Computed density, elastic constant C33 and Debye temperature for a set of crystals of two elements

This table gives calculated density, elastic constant C33 and Debye temperature for 6 crystals of two elements. The method is PET-OMat-S, and the program is UPET.

\begin{tabular}{lrrrr}
\hline
crystal & structure & density (g/cm³) & C33 (GPa) & elastic Debye temperature (K) \\
\hline
NbN & I4\_1md & 8.0 & 585.5 & 746 \\
Ni7Si4 & P-6m2 & 6.9 & 284.9 & 437 \\
Cu3Mo2 & P4/nmm & 9.5 & 200.3 & 220 \\
ZrAl3 & I4/mmm & 4.1 & 186.8 & 546 \\
TiAs & NiAs type & 5.7 & 161.0 & 389 \\
Sc4Te & P-42\_1c & 4.1 & 95.2 & 312 \\
\hline
\end{tabular}

Crystals with a higher elastic constant C33 mostly have a higher density as well. The tendency does not hold for NbN and Cu3Mo2. The elastic constant C33 of NbN is higher (585.5 GPa against 200.3 GPa), but its density is lower (8.0 g/cm³ against 9.5 g/cm³).